This table covers lattice parameter a and Young's modulus for 8 crystals of space group R3m that contain nitrogen. The numbers come from calculations. They were run in SevenNet with SevenNet-l3i5+D3(BJ).

\begin{tabular}{lrr}
\hline
crystal & a (Å) & Young's modulus (GPa) \\
\hline
Ga3In2As4N & 3.98 & 59.25 \\
Zr2BrN2Cl & 3.64 & 64.95 \\
InBPN & 3.35 & 100.32 \\
Ga3In2N5 & 3.33 & 173.36 \\
YSc2In2N5 & 3.30 & 257.04 \\
YSc5In2N8 & 3.25 & 275.58 \\
ZnGeN2 & 3.19 & 190.48 \\
ZnSiN2 & 3.05 & 224.18 \\
\hline
\end{tabular}

Among these crystals, YSc5In2N8 has the highest Young's modulus. Ga3In2As4N has the lowest one. Compare the Young's modulus with the lattice parameter a. Crystals with a higher Young's modulus mostly have a smaller lattice parameter a. This is a tendency, not a rule. An exception is YSc2In2N5 compared with ZnGeN2. Its Young's modulus is higher: 257.04 GPa versus 190.48 GPa. Its lattice parameter a is larger: 3.30 Å versus 3.19 Å.